This page collects 7 crystals of space group P-3m1 that contain silver together with their shear modulus, longitudinal speed of sound, density and transverse speed of sound, which we calculated with PBEsol using Quantum ESPRESSO 7.5.

| crystal | shear modulus (GPa) | longitudinal speed of sound (km/s) | density (g/cm³) | transverse speed of sound (km/s) |
|---|---|---|---|---|
| SrAg2S2 | 26.96 | 4.2 | 5.7 | 2.17 |
| Sc3Ag2Ir | 37.96 | 4.5 | 8.3 | 2.14 |
| Y3AgIr2 | 44.63 | 4.2 | 10.3 | 2.08 |
| Y3Ag2Ir | 35.92 | 4.1 | 8.7 | 2.03 |
| Y3InAg2 | 25.96 | 3.9 | 6.9 | 1.93 |
| CuAgSn2 | 30.34 | 3.8 | 8.4 | 1.90 |
| SrAg2Se2 | 17.38 | 3.5 | 6.5 | 1.64 |

Y3AgIr2 shows the highest shear modulus in this set, 44.63 GPa, and SrAg2Se2 the lowest, 17.38 GPa. Crystals with a higher density mostly have a higher shear modulus as well, although the trend is not strict. Y3Ag2Ir and Sc3Ag2Ir break the pattern: Y3Ag2Ir has the higher density of the two (8.7 g/cm³ versus 8.3 g/cm³), and still its shear modulus (35.92 GPa) is lower than that of Sc3Ag2Ir (37.96 GPa). The 3 crystals that contain iridium have a mean shear modulus of 39.50 GPa, while the others average 25.16 GPa.